The table lists effective electron mass, mean nearest-neighbour distance and Young's modulus for 6 crystals that contain tellurium. All values were calculated with rVV10 in VASP 6.6.1.

| crystal | electron mass (mₑ) | mean nearest-neighbour distance (Å) | Young's modulus (GPa) |
|---|---|---|---|
| As2TeH4C (P2_1/c) | 0.946 | 1.6282 | 9 |
| Ge4TeSe2S (Pm) | 0.233 | 2.5888 | 35 |
| MoTe2 (P6_3/mmc) | 0.534 | 2.7699 | 64 |
| WMoTe4 (P-6m2) | 0.497 | 2.7722 | 66 |
| WTe2 (P6_3/mmc) | 0.457 | 2.7744 | 68 |
| MoTeSe (P6_3mc) | 0.574 | 2.6472 | 72 |

For the Young's modulus, As2TeH4C marks the low end of the table and MoTeSe the high end. Crystals with a larger mean nearest-neighbour distance mostly have a higher Young's modulus as well. WMoTe4 and MoTeSe go against the tendency. The mean nearest-neighbour distance is larger for WMoTe4, at 2.7722 Å against 2.6472 Å. Its Young's modulus is still lower, at 66 GPa against 72 GPa. Averaged over the 3 crystals that contain molybdenum, the Young's modulus is 67 GPa. The remaining crystals give 37 GPa.